We look at 15 silicon vacancies. The table gives their outward shift of the neighbours and maximum gap near the Fermi level. The values were calculated in GPAW with PBEsol.

```
crystal,crystal structure,defect,mean outward shift of neighbours (Å),max. gap near the Fermi level (eV)
Si3Ge,R3m,"Si vacancy (next to 4 Si), cell of 27 atoms",-0.582,0.281
SiGeO4,P1,"Si vacancy (site 2 of 2), cell of 23 atoms",-0.251,2.096
Si5Ge,C2/m,"Si vacancy (site 3 of 5), cell of 23 atoms",-0.148,0.438
Si2GeO6,C2,"Si vacancy, cell of 35 atoms",-0.103,2.685
SiO2,I-42d,"Si vacancy, cell of 23 atoms",-0.086,4.224
Na2Si2Se5,Cmcm,"Si vacancy (site 1 of 2), cell of 35 atoms",-0.067,1.145
NaAlSi2O6,C2/c,"Si vacancy, cell of 39 atoms",0.042,4.109
Si2GeN4,Cc,"Si vacancy (site 1 of 2), cell of 27 atoms",0.083,2.477
Si3N4,P31c,"Si vacancy (site 2 of 2), cell of 27 atoms",0.114,3.512
Si4SnC5,I-4,"Si vacancy, cell of 29 atoms",0.210,0.559
SiC,P6_3mc,"Si vacancy (site 2 of 2), cell of 31 atoms",0.259,0.694
SiSnC2,P3m1,"Si vacancy, cell of 35 atoms",0.276,1.772
MgSiN2,I-42d,"Si vacancy, cell of 31 atoms",0.333,2.268
Si7Ge,P3m1,"Si vacancy (site 3 of 7), cell of 31 atoms",0.370,0.432
Si3GeSn2N8,Pm,"Si vacancy (site 3 of 3), cell of 27 atoms",0.432,0.820
```

Sort the crystals by outward shift of the neighbours. The maximum gap near the Fermi level then rises and falls without a clear trend. On average, the maximum gap near the Fermi level is 3.279 eV for the crystals that contain oxygen, of which there are 4. It is 1.309 eV for the rest. Of all the crystals, the Si vacancy in SiO2 has the largest maximum gap near the Fermi level. It is 4.224 eV. At the other end stands the Si vacancy in Si3Ge, with 0.281 eV.